Table 1 gives calculated values of maximum gap near the Fermi level and maximum atomic spin moment for 11 point defects in crystals that contain oxygen. The calculations used r2SCAN and were run in VASP 6.6.1. The geometries used here come from an earlier relaxation with PBE.

| crystal | crystal structure | defect | max. gap near the Fermi level (eV) | max. spin moment of an atom (μB) |
|---|---|---|---|---|
| ZnBeO2 | I-42d | Au-doped, cell of 40 atoms | 1.414 | 0.421 |
| LaTaO4 | Cmc2_1 | 12.5% N | 1.836 | 0.544 |
| SiO2 | P3_121 | 16.7% B | 5.852 | 0.211 |
| LuYSi2O7 | C2 | 14.3% N | 3.116 | 0.558 |
| HfWO5 | Pmma | W vacancy, cell of 27 atoms | 0.489 | 0.964 |
| LaNbO4 | I4_1/a | Ba-doped, cell of 24 atoms | 4.499 | 0.092 |
| MgZnO2 | P3m1 | Ag-doped, cell of 36 atoms | 1.674 | 0.285 |
| K3NaCr2O8 | P-3m1 | Cr vacancy, cell of 27 atoms | 2.089 | 1.422 |
| Sr2MgB2O6 | C2/m | 25% Ge | 2.241 | 0.292 |
| SiGeO4 | I-4 | Ga-doped, +2.25% biaxial strain in the (001) plane, cell of 24 atoms | 4.636 | 0.188 |
| Mg2SiGeO6 | R3 | Mg-on-Ge antisite, cell of 40 atoms | 4.933 | 0.163 |

Where the maximum atomic spin moment is larger, the maximum gap near the Fermi level is usually smaller. LuYSi2O7 with 14.3% N runs against this tendency when compared with Ag-doped MgZnO2. Its maximum atomic spin moment is larger, with 0.558 μB as opposed to 0.285 μB. Its maximum gap near the Fermi level, however, is larger, with 3.116 eV as opposed to 1.674 eV.

SiO2 with 16.7% B shows the largest maximum gap near the Fermi level in the table, with 5.852 eV. The W vacancy in HfWO5 lies at the other end, with 0.489 eV. The 4 crystals that contain silicon have a mean maximum gap near the Fermi level of 4.634 eV. The remaining crystals average 2.035 eV.